The table lists 15 films that contain oxygen with their minimum direct gap, electron affinity and ionisation energy. All values were calculated with optB88-vdW in CP2K 2026.2.

| crystal | crystal structure | film | minimum direct gap (eV) | electron affinity (eV) | ionisation energy (eV) |
|---|---|---|---|---|---|
| GeO2(0001) | P3_221 | 7.7 Å | 2.63 | 5.935 | 8.5 |
| ZnWO4(001) | P2/c | 4.9 Å | 3.93 | 4.220 | 8.2 |
| HfSnO4(100) | Cmmm | 13.5 Å | 1.31 | 6.512 | 7.8 |
| TiO2(100) | I4_1/amd | 3.8 Å | 3.03 | 5.139 | 7.7 |
| Ge5S2O8(001) | – | 9 Å, S at the surface | 1.46 | 5.595 | 7.0 |
| LiNbO3(0001) | R-3 | 14.2 Å | 3.85 | 3.135 | 7.0 |
| Hf3Sn3S4O8(010) | – | 7 Å, S at the surface | 1.49 | 5.758 | 7.0 |
| Ta2O5(110) | Cmmm | 11.1 Å | 2.84 | 4.299 | 6.7 |
| Y2ScAlO6(11-20) | – | 8 Å, O at the surface | 3.69 | 2.805 | 6.5 |
| Ge5Se2O8(001) | – | 9 Å, Se at the surface | 1.12 | 5.333 | 6.5 |
| CdO(110) | zinc blende | 5.5 Å | 0.77 | 5.023 | 5.8 |
| ZrO2(100) | P4_2/nmc | 5.4 Å | 2.52 | 2.676 | 5.2 |
| ZrTiO4(001) | P2_12_12 | 11.4 Å | 2.47 | 2.358 | 4.8 |
| LaCO(010) | C2/m | 7.9 Å | 3.14 | 1.814 | 4.8 |
| Li2O(010) | Pnma | 6.2 Å | 2.36 | 1.608 | 4.0 |

The electron affinity spans a range from 1.608 eV for Li2O(010) to 6.512 eV for HfSnO4(100). On the whole, the electron affinity is larger where the ionisation energy is higher. This is a tendency, not a law. Compare ZnWO4(001) and Ge5S2O8(001). The ionisation energy of ZnWO4(001) is higher, at 8.2 eV against 7.0 eV. Yet its electron affinity is smaller: 4.220 eV against 5.595 eV. Consider the 3 crystals that contain germanium. Their mean electron affinity is 5.621 eV. The remaining crystals average 3.779 eV.